The following table gives calculated values of band gap and effective electron mass for 12 single layers. All values were obtained with PBE+D3 in CP2K. These calculations start from structures that had already been relaxed with PBE+D3(BJ).

| crystal | band gap (eV) | electron mass (mₑ) |
|---|---|---|
| In2SeS | 1.749 | 0.216 |
| CaBiS2F | 0.722 | 0.104 |
| Hg2GeO4 | 2.458 | 0.614 |
| GaIn3Se4 | 1.627 | 0.176 |
| GeP | 1.681 | 0.260 |
| InClO | 2.647 | 0.387 |
| Ga3InSe4 | 1.795 | 0.160 |
| SnS2 | 1.554 | 0.369 |
| Bi2Sb2Te2Se3S | 1.016 | 0.108 |
| In6Se5S | 1.624 | 0.193 |
| BiSb3Te6 | 0.816 | 0.098 |
| GaSe | 2.015 | 0.156 |

A larger effective electron mass is, for the most part, accompanied by a larger band gap. SnS2 departs from this trend. Its effective electron mass is larger than that of GaSe (0.369 mₑ against 0.156 mₑ), yet its band gap is smaller (1.554 eV against 2.015 eV). Hg2GeO4 stands at the upper end of the range, with an effective electron mass of 0.614 mₑ, and BiSb3Te6 at the lower end, with 0.098 mₑ. Separating out the 3 crystals that contain bismuth gives a mean effective electron mass of 0.103 mₑ for this group and 0.281 mₑ for the others.